Crystals that contain zinc: density, effective hole mass, formation energy and transverse speed of sound

For 13 crystals that contain zinc, we calculated the density, effective hole mass, formation energy and transverse speed of sound with r2SCAN, using the unnamed code. The results are collected in the table that follows.

```
crystal                density (g/cm³)  hole mass (mₑ)  formation energy (eV/atom)  transverse speed of sound (km/s)
MgZnCdO3 (P3m1)                  5.255             1.1                     -1.8503                              2.31
MgZn2CdO4 (Amm2)                 5.130             0.7                     -1.7729                              2.36
ZnO (P4_2/mnm)                   5.474             0.5                     -1.6003                              2.51
Zn3CdSeS3 (Amm2)                 4.620             0.4                     -0.8783                              2.43
ZnCd3SeS3 (Amm2)                 4.862             0.3                     -0.8336                              2.00
ZnCd3Se4 (P-43m)                 5.482             0.3                     -0.7744                              1.81
ZnBeTeSe (P3m1)                  5.144             0.4                     -0.6686                              2.62
MgZn5Te5S (P3m1)                 5.075             0.3                     -0.6585                              2.06
NaScZn4P4 (P2/m)                 4.245             0.2                     -0.6561                              3.45
ZnAlGaSiAs4 (I-4)                4.592             0.2                     -0.4100                              3.21
Zn3Si2GeP6 (C2)                  3.683             0.3                     -0.3241                              3.95
ZnSnP2 (I-42d)                   4.519             0.2                     -0.2741                              3.11
ZnSiSbAs (I2_12_12_1)            4.939             0.1                     -0.1156                              2.85
```

No crystal here exceeds Zn3Si2GeP6 in transverse speed of sound, which reaches 3.95 km/s, and none falls below ZnCd3Se4, at 1.81 km/s. Crystals with a higher density tend to have a lower transverse speed of sound. Compare ZnO and ZnCd3SeS3: the density is higher for ZnO (5.474 g/cm³, against 4.862 g/cm³), while the transverse speed of sound is higher (2.51 km/s, against 2.00 km/s).